The table lists the surface energy, mean nearest-neighbour distance and density of states near the Fermi level of 11 films that contain phosphorus, calculated with PBEsol in GPAW.

```
crystal	crystal structure	film	surface energy (J/m²)	mean nearest-neighbour distance (Å)	DOS within 0.2 eV of the Fermi level (states/eV per atom)
MnP(100)	Pnma	5.1 Å	2.835	2.2791	0.711
Hf4NiP(101)	P4/mcc	4.0 Å	2.013	2.5860	0.940
LaCo2P2(101)	I4/mmm	3.5 Å	1.573	2.2948	0.919
BaRh2AsP(100)	I4mm	4.0 Å	1.129	2.4714	1.044
SnP(100)	I4mm	9.5 Å	0.801	2.6000	0.639
SrZrPI(11-20)	R3m	4.0 Å	0.748	2.7085	1.075
SiP2(001)	Pa-3	8.5 Å	0.736	2.2159	0.090
CsMnP(100)	P4/nmm	5.7 Å	0.604	2.6241	0.593
GeP3(10-11)	R-3m	10.3 Å	0.566	2.2836	0.270
In2BAsP2(100)	I-4m2	7.6 Å	0.473	2.2763	0.196
Ba2P(10-11)	R-3m	11.7 Å	0.390	3.0781	0.556
```

On the whole, sorting by density of states near the Fermi level also sorts by surface energy, with some departures. SrZrPI(11-20) and MnP(100) do not fit. The density of states near the Fermi level is higher for SrZrPI(11-20) (1.075 states/eV per atom against 0.711 states/eV per atom), while the surface energy of SrZrPI(11-20) is lower (0.748 J/m² against 2.835 J/m²). The highest density of states near the Fermi level in the table belongs to SrZrPI(11-20) (1.075 states/eV per atom), the lowest to SiP2(001) (0.090 states/eV per atom).